# Crystals that contain zirconium: band gap and density

VASP was used with LAK to calculate band gap and density. The calculations cover 10 crystals that contain zirconium. The table below gives the results. Unlike the other values, the mean atomic mass requires no calculation. The formula determines it.

```
crystal            structure  band gap (eV)  density (g/cm³)  mean atomic mass (u)
ZrWN2                    P-6           0.00             10.4                    76
ZrTaCN                   R3m           0.00             10.4                    75
ZrTi2Pb3O9              Pmm2           2.74              7.4                    64
Cs2ZrCl6               Fm-3m           4.13              3.4                    63
ZrHfO4                 P-4m2           4.96              8.1                    56
ZrNbCN                   R3m           0.00              7.2                    53
ZrS2                   Fd-3m           1.05              3.5                    52
ZrGeO3      cubic perovskite           1.70              4.9                    42
ZrB2                  P6/mmm           0.00              6.0                    38
ZrTiSi2O8                 P3           4.72              2.3                    27
```

The mean atomic mass and the density mostly rise together. Where the mean atomic mass is higher, the density is usually higher too. Compare Cs2ZrCl6 with ZrB2. The mean atomic mass is 63 u for Cs2ZrCl6 and 38 u for ZrB2, so it is higher for Cs2ZrCl6. The density is 3.4 g/cm³ for Cs2ZrCl6 and 6.0 g/cm³ for ZrB2, which is lower for Cs2ZrCl6.

Although the atoms of Cs2ZrCl6 are heavier than those of ZrB2, Cs2ZrCl6 has the lower density. This follows from the larger room its atoms occupy, with a volume per atom of 31.2 Å³ against 10.5 Å³. The mean atomic mass is almost equal for ZrTi2Pb3O9 (64 u) and Cs2ZrCl6 (63 u). The density, however, is 7.4 g/cm³ for the first and 3.4 g/cm³ for the second.